**Crystals of space group R-3c, calculated mean nearest-neighbour distance and lattice parameter c**

Calculated values (PBEsol+D3, SIESTA) of the mean nearest-neighbour distance and lattice parameter c are listed for 11 crystals of space group R-3c.

```
crystal  mean nearest-neighbour distance (Å)  c (Å)
BaCO3                                   1.57  19.71
SrCO3                                   1.54  18.23
Lu2S3                                   2.60  17.75
CaCO3                                   1.51  16.74
LaAlSe3                                 2.61  15.90
CdCO3                                   1.50  15.75
MgCO3                                   1.46  14.73
In2O3                                   2.14  14.47
KBiO3                                   2.24  14.37
LiBiO3                                  1.94  14.15
Al2O3                                   1.86  12.96
```

- In this table, lattice parameter c and mean nearest-neighbour distance show no clear relation.
- The largest mean nearest-neighbour distance belongs to LaAlSe3, at 2.61 Å. The smallest belongs to MgCO3, at 1.46 Å.
- LaAlSe3 and CdCO3: lattice parameter c 15.90 Å and 15.75 Å, mean nearest-neighbour distance 2.61 Å and 1.50 Å. Almost equal in the one, clearly apart in the other.
- The mean nearest-neighbour distance rises step by step along MgCO3 1.46 Å, CaCO3 1.51 Å, SrCO3 1.54 Å, BaCO3 1.57 Å, where one element is replaced by the next in its group.